# Point defects in crystals that contain tin: change in volume per atom and distance to the site's neighbours

Take 9 point defects in crystals that contain tin. Their change in volume per atom and distance to the site's neighbours were worked out with PBEsol in the unnamed code, and that is what the table shows.

\begin{tabular}{lrrrr}
\hline
crystal & crystal structure & defect & change in volume (\%) & mean distance to neighbours (Å) \\
\hline
SnS2 & Fd-3m & 25\% Au & -2.8 & 2.4858 \\
K2GeSnSb2 & P3m1 & In-doped, cell of 48 atoms & -0.1 & 2.8966 \\
Si2Ge2SnC & P3m1 & 5.56\% B, −2\% biaxial strain in the (0001) plane & -0.4 & 1.6247 \\
Ca2SnO4 & Pbam & As-doped, cell of 28 atoms & 6.3 & 2.6482 \\
Ga3Sn & Cm & Zn-doped, cell of 32 atoms & -0.4 & 2.7287 \\
Si3SnC4 & P3m1 & As-doped, −1.5\% biaxial strain in the (0001) plane, cell of 32 atoms & 1.9 & 2.2217 \\
Sn2PbSe2S & P3m1 & 25\% Bi & 1.3 & 2.9242 \\
ZnSnP2 & I-42d & 5\% Br & 1.7 & 2.7977 \\
MnCu2SnS4 & I-42m & Cd-doped, cell of 32 atoms & 2.7 & 2.5017 \\
\hline
\end{tabular}

Sorting by distance to the site's neighbours leaves the changes in volume per atom scattered, so for this set there is no clear link between them. With distances to the site's neighbours of 2.4858 Å and 2.5017 Å, SnS2 with 25% Au and Cd-doped MnCu2SnS4 are practically level, while their changes in volume per atom, -2.8 % and 2.7 %, differ clearly.